Below are 6 films with (10-10) faces with their mean nearest-neighbour distance and surface energy, each calculated with MACE-MPA-0 using MACE.

| crystal | crystal structure | film | mean nearest-neighbour distance (Å) | surface energy (J/m²) |
|---|---|---|---|---|
| Nb2AlC(10-10) | P6_3/mmc | 13.5 Å | 2.318 | 2.567 |
| Cu5W(10-10) | P6_322 | 7.7 Å | 2.531 | 2.050 |
| ThRh2(10-10) | P6_3/mmc | 12.1 Å | 2.751 | 1.526 |
| Li3Al2GaO6(10-10) | P31m | 13.9 Å | 1.790 | 0.978 |
| MgAl(10-10) | R-3m | 4.4 Å | 2.856 | 0.764 |
| AlInCu2O4(10-10) | P-3m1 | 8.0 Å | 1.900 | 0.521 |

Across these entries, mean nearest-neighbour distance and surface energy vary without a clear connection. The mean nearest-neighbour distance is largest for MgAl(10-10) (2.856 Å) and smallest for Li3Al2GaO6(10-10) (1.790 Å).